Volume per atom and density of crystals that contain silicon

Using UPET with PET-MAD-S 1.6+D3(BJ), we obtained the volume per atom and density of 13 crystals that contain silicon, listed below. Unlike the other columns, the mean atomic mass follows from the composition.

| crystal | structure | volume per atom (Å³) | mean atomic mass (u) | density (g/cm³) |
|---|---|---|---|---|
| Hf3SiO8 | P2/m | 11.3 | 57.6 | 8.5 |
| ZrHf2SiSe8 | Amm2 | 25.4 | 92.3 | 6.0 |
| SiO2 | P4_12_12 | 13.7 | 20.0 | 2.4 |
| SiO2 | C222_1 | 14.4 | 20.0 | 2.3 |
| SiSn3Se8 | P-3m1 | 24.8 | 84.7 | 5.7 |
| SiTe2 | P4_12_12 | 32.5 | 94.4 | 4.8 |
| MgAu2SiS4 | Pmn2_1 | 21.0 | 71.8 | 5.7 |
| SiGeN2O | Cm | 12.6 | 28.9 | 3.8 |
| SiS2 | CdI2 type | 17.9 | 30.7 | 2.9 |
| SiSn | zinc blende | 27.0 | 73.4 | 4.5 |
| Hg6Si2O7 | C2/m | 16.6 | 91.4 | 9.2 |
| Si4GeC5 | I-4 | 10.5 | 24.5 | 3.9 |
| Si3N4 | P6_3/m | 10.3 | 20.0 | 3.2 |

Crystals with a larger volume per atom tend to have a higher mean atomic mass as well. For SiO2 (C222_1) and Hf3SiO8 the pattern is reversed: SiO2 (C222_1) leads in volume per atom (14.4 Å³ against 11.3 Å³), yet its mean atomic mass is lower (20.0 u against 57.6 u). The volume per atom ranges from 10.3 Å³ for Si3N4 to 32.5 Å³ for SiTe2.